# Values of distance to the site's neighbours and maximum atomic spin moment for manganese-doped crystals that contain oxygen

This table gives calculated distance to the site's neighbours and maximum atomic spin moment for 9 manganese-doped crystals that contain oxygen. The calculations used r2SCAN+rVV10 and were run in the unnamed code.

```
crystal   crystal structure                      defect  mean distance to neighbours (Å)  max. spin moment of an atom (μB)
IrO2               P4_2/mnm  Mn-doped, cell of 24 atoms                             1.92                               2.6
BiFeO3                  R3c  Mn-doped, cell of 30 atoms                             2.10                               3.9
RuO2               P4_2/mnm  Mn-doped, cell of 24 atoms                             1.91                               2.7
SnO                  P4/nmm  Mn-doped, cell of 32 atoms                             2.08                               4.2
ZnO             zinc blende  Mn-doped, cell of 54 atoms                             2.02                               4.1
In2Si2O7               C2/m  Mn-doped, cell of 33 atoms                             2.05                               3.5
PbTiO3                 P4mm  Mn-doped, cell of 40 atoms                             1.89                               2.5
ScVO4                I4_1/a  Mn-doped, cell of 24 atoms                             1.70                               1.6
Ti2O              CdI2 type  Mn-doped, cell of 27 atoms                             2.31                               3.7
```

In most cases, a crystal with a larger distance to the site's neighbours than another also has the larger maximum atomic spin moment of the two. Against this tendency, the maximum atomic spin moment of Mn-doped Ti2O is smaller than that of Mn-doped SnO, 3.7 μB as opposed to 4.2 μB, even though Mn-doped Ti2O has the larger distance to the site's neighbours of the two (2.31 Å as opposed to 2.08 Å). Among these crystals, Mn-doped Ti2O shows the largest distance to the site's neighbours (2.31 Å), while Mn-doped ScVO4 shows the smallest (1.70 Å).